The following table gives longitudinal speed of sound, Young's modulus and elastic constant C11 for 6 crystals of two elements. Each value is a calculated one. The method is optPBE-vdW, and the program is VASP 6.6.1.

```json
[
  {"crystal": "MnIn2", "structure": "P4/mmm", "longitudinal speed of sound (km/s)": 3.823, "Young's modulus (GPa)": 89.3, "C11 (GPa)": 123.51},
  {"crystal": "MnGa2", "structure": "P4/mmm", "longitudinal speed of sound (km/s)": 5.120, "Young's modulus (GPa)": 149.2, "C11 (GPa)": 205.49},
  {"crystal": "Ge3C", "structure": "P-4m2", "longitudinal speed of sound (km/s)": 5.605, "Young's modulus (GPa)": 150.7, "C11 (GPa)": 163.80},
  {"crystal": "MnAl2", "structure": "P4/mmm", "longitudinal speed of sound (km/s)": 7.183, "Young's modulus (GPa)": 171.6, "C11 (GPa)": 221.98},
  {"crystal": "Mn2Al", "structure": "I4/mmm", "longitudinal speed of sound (km/s)": 7.526, "Young's modulus (GPa)": 310.3, "C11 (GPa)": 346.73},
  {"crystal": "VN", "structure": "rock salt", "longitudinal speed of sound (km/s)": 9.258, "Young's modulus (GPa)": 410.1, "C11 (GPa)": 614.83}
]
```

VN has the highest longitudinal speed of sound in the table, 9.258 km/s. MnIn2 has the lowest, 3.823 km/s. Ranking the crystals by longitudinal speed of sound gives the same list as ranking them by Young's modulus, without exception. The series MnAl2 7.183 km/s, MnGa2 5.120 km/s, MnIn2 3.823 km/s changes one element down a group. Its longitudinal speed of sound goes down at each step.